## Crystals that contain potassium: density and volume per atom

Calculations with PBE in VASP gave the density and volume per atom of 11 crystals that contain potassium, which are collected in the table. Unlike the other columns, the mean atomic mass was not calculated but derived from the formula.

| crystal | density (g/cm³) | volume per atom (Å³) | mean atomic mass (u) |
|---|---|---|---|
| KHfAs (P4/mmm) | 4.4 | 36.80 | 97.5 |
| K3TbTe2 (R-3m) | 4.2 | 35.41 | 88.6 |
| KLu2Al3 (P6/mmm) | 4.7 | 27.63 | 78.3 |
| K3SrAg3 (Pm-3m) | 2.2 | 58.17 | 75.5 |
| K3Ag2 (Pm-3m) | 2.1 | 53.89 | 66.6 |
| KHfO2 (Cmc2_1) | 4.8 | 21.45 | 62.4 |
| KBr (P6_3/mmc) | 2.1 | 46.46 | 59.5 |
| KSbO3 (Fd-3m) | 4.6 | 15.01 | 41.8 |
| KNbO2 (Immm) | 2.3 | 29.31 | 41.0 |
| K2Sc4Si (P6/mmm) | 2.4 | 28.40 | 40.9 |
| K3ScSi (P6/mmm) | 1.3 | 48.66 | 38.1 |

A larger volume per atom mostly goes together with a lower density in this table. KHfAs and KNbO2 do not follow the tendency. The volume per atom is 36.80 Å³ for KHfAs and 29.31 Å³ for KNbO2, so larger for KHfAs, while the density of KHfAs (4.4 g/cm³) is higher than that of KNbO2 (2.3 g/cm³). The mean atomic mass accounts for the density of KHfAs exceeding that of KNbO2 despite its larger volume per atom: 97.5 u for KHfAs, against 41.0 u. As density equals mean atomic mass divided by volume per atom, the heavier atoms more than offset the extra room. Likewise, K3SrAg3 has the larger volume per atom when compared with K3ScSi, with 58.17 Å³ against 48.66 Å³. Its density is nevertheless higher: 2.2 g/cm³ for K3SrAg3 and 1.3 g/cm³ for K3ScSi. That K3SrAg3 is denser than K3ScSi, while having the larger volume per atom, is explained by the masses of its atoms. They average 75.5 u, compared with 38.1 u in K3ScSi, and this outweighs the difference in volume. Of all entries, KHfO2 has the highest density (4.8 g/cm³) and K3ScSi the lowest (1.3 g/cm³).